# Computed formation energy, density and volume per atom for crystals that contain titanium

For 14 crystals that contain titanium, the formation energy, density and volume per atom were calculated with PBEsol in Quantum ESPRESSO and are given in the table. The mean atomic mass is not a result of the calculations but follows from the formula.

| crystal | structure | formation energy (eV/atom) | density (g/cm³) | volume per atom (Å³) | mean atomic mass (u) |
|---|---|---|---|---|---|
| Zr2HfTiS8 | C222 | −1.414 | 4.191 | 21.97 | 55.44 |
| TiGaSb | Fdd2 | −0.412 | 7.378 | 17.96 | 79.78 |
| HfTiSi4 | Amm2 | −0.660 | 6.283 | 14.92 | 56.45 |
| TiTa2WSi4Ge4 | C222 | −0.356 | 9.341 | 14.76 | 83.04 |
| Hf2Ti6CN3 | C2/m | −1.262 | 7.417 | 13.03 | 58.18 |
| Ca2ZrTiO6 | Fm-3m | −3.205 | 4.187 | 12.50 | 31.52 |
| TiGeC2 | P6_3mc | 0.196 | 4.832 | 12.42 | 36.13 |
| Ti2Mo2CN | I-4m2 | −0.691 | 7.026 | 12.35 | 52.28 |
| NaTiV2O6 | Cm | −2.519 | 3.744 | 11.92 | 26.87 |
| CaTi2PbO6 | P4/mmm | −2.797 | 6.234 | 11.69 | 43.90 |
| TiZn4SiO8 | F-43m | −2.060 | 5.416 | 10.19 | 33.25 |
| Ti2NbN3 | Cmcm | −1.713 | 6.563 | 9.73 | 38.44 |
| TiMoN2 | P312 | −1.214 | 7.442 | 9.59 | 42.96 |
| Ti2VCN2 | Imm2 | −1.440 | 5.637 | 9.17 | 31.12 |

The values of density span from 9.341 g/cm³ for TiTa2WSi4Ge4 down to 3.744 g/cm³ for NaTiV2O6. Most crystals with a higher density also show a higher mean atomic mass. The tendency does not hold for Ti2NbN3 and Zr2HfTiS8. Although Ti2NbN3 has a higher density, 6.563 g/cm³ against 4.191 g/cm³, its mean atomic mass of 38.44 u is lower than the 55.44 u of Zr2HfTiS8. The mean atomic mass of Zr2HfTiS8 is higher than that of Ti2NbN3. Even so, Zr2HfTiS8 has the lower density. The reason is the volume per atom, which is 21.97 Å³ for Zr2HfTiS8 and 9.73 Å³ for Ti2NbN3. This difference in volume outweighs the difference in mass. For the 4 crystals that contain oxygen, the mean density is 4.895 g/cm³, against 6.611 g/cm³ for the rest. A similar density does not imply a similar mean atomic mass: Zr2HfTiS8 and Ca2ZrTiO6 have densities of 4.191 g/cm³ and 4.187 g/cm³ but mean atomic masses of 55.44 u and 31.52 u.